## Calculated maximum atomic spin moment and maximum gap near the Fermi level of point defects in crystals that contain aluminium

The table lists the maximum atomic spin moment and maximum gap near the Fermi level of 16 point defects in crystals that contain aluminium, calculated with PBEsol in VASP.

| crystal | crystal structure | defect | max. spin moment of an atom (μB) | max. gap near the Fermi level (eV) |
|---|---|---|---|---|
| ScAlCu2O4 | P2/m | Cu-on-Al antisite, cell of 32 atoms | 0.67 | 1.7 |
| CsAlO2 | Fd-3m | Sn-doped, cell of 32 atoms | 0.20 | 2.8 |
| TaNbAl2N4O2 | P1 | C-doped, cell of 30 atoms | 0.29 | 2.1 |
| MnAl2O4 | spinel | O vacancy, cell of 27 atoms | 4.34 | 1.1 |
| Al5BN6 | R3 | Pb-doped, cell of 48 atoms | 0.14 | 1.8 |
| ScAlGaInO6 | R3 | Mg-doped, cell of 40 atoms | 0.08 | 3.4 |
| AlGaAsP | Pmm2 | As interstitial, cell of 33 atoms | 0.14 | 0.4 |
| Al2SeS | – | As-doped, sheet, cell of 36 atoms | 0.23 | 1.1 |
| InAlN2 | P3m1 | Si-doped, cell of 36 atoms | 0.18 | 0.2 |
| Al2BN3 | – | B vacancy, sheet, cell of 23 atoms | 0.61 | 2.1 |
| Al2TeSe | – | 11.1% As, sheet | 0.20 | 1.2 |
| Y2ScAlO6 | R-3 | Sc vacancy, cell of 39 atoms | 0.28 | 4.3 |
| GaAlN2 | Cm | H interstitial, −1% biaxial strain in the (11-20) plane, cell of 33 atoms | 0.25 | 2.2 |
| Al2H2SO3 | – | Al vacancy (4-fold site), sheet, cell of 31 atoms | 0.21 | 2.6 |
| YAlN2 | R-3m | Hg-doped, cell of 28 atoms | 0.09 | 1.0 |
| Al3BN4 | P-42m | Al vacancy (site 1 of 2), +2.4% biaxial strain in the (001) plane, cell of 31 atoms | 0.42 | 2.4 |

No clear tendency links the maximum atomic spin moment of these crystals to their maximum gap near the Fermi level.